**The distance to the site's neighbours and substitution energy of tin-doped crystals that contain phosphorus**

The table lists the distance to the site's neighbours and substitution energy of 10 tin-doped crystals that contain phosphorus, calculated with PBE in VASP.

| crystal | crystal structure | defect | mean distance to neighbours (Å) | substitution energy (eV) |
|---|---|---|---|---|
| Li3PO4 | Pmn2_1 | Sn-doped, cell of 32 atoms | 1.9715 | 7.24 |
| GaBP2 | P-4m2 | Sn-doped, cell of 32 atoms | 2.4674 | 2.13 |
| InBP2 | P-4m2 | Sn-doped, cell of 32 atoms | 2.5223 | 0.94 |
| AlP | zinc blende | Sn-doped, cell of 54 atoms | 2.5387 | 1.95 |
| Ga4PN3 | P3m1 | Sn-doped, cell of 32 atoms | 2.5796 | 2.27 |
| Al5InP6 | Cm | Sn-doped, cell of 24 atoms | 2.6056 | 1.97 |
| Al6Sb2As3P | Cm | Sn-doped, cell of 24 atoms | 2.6216 | 1.98 |
| Al7As5P2 | R3m | Sn-doped, cell of 42 atoms | 2.6603 | 1.80 |
| AlInSbP | P3m1 | Sn-doped, cell of 36 atoms | 2.7318 | 0.64 |
| In3Sb2P | P3m1 | Sn-doped, cell of 24 atoms | 2.7961 | 0.46 |

Of all entries, the highest substitution energy belongs to Sn-doped Li3PO4 (7.24 eV) and the lowest substitution energy to Sn-doped In3Sb2P (0.46 eV). Crystals with a higher substitution energy generally have a smaller distance to the site's neighbours. One departure from the trend concerns Sn-doped Al6Sb2As3P and Sn-doped InBP2. The substitution energy is 1.98 eV for Sn-doped Al6Sb2As3P and 0.94 eV for Sn-doped InBP2, while the distance to the site's neighbours is 2.6216 Å and 2.5223 Å respectively, so the distance to the site's neighbours of Sn-doped Al6Sb2As3P is larger. A mean substitution energy of 1.00 eV applies to the 4 crystals that contain indium, while the rest average 2.90 eV.

The defects considered carry no charge, and the reference for their energies is exchange of atoms with the pure elements.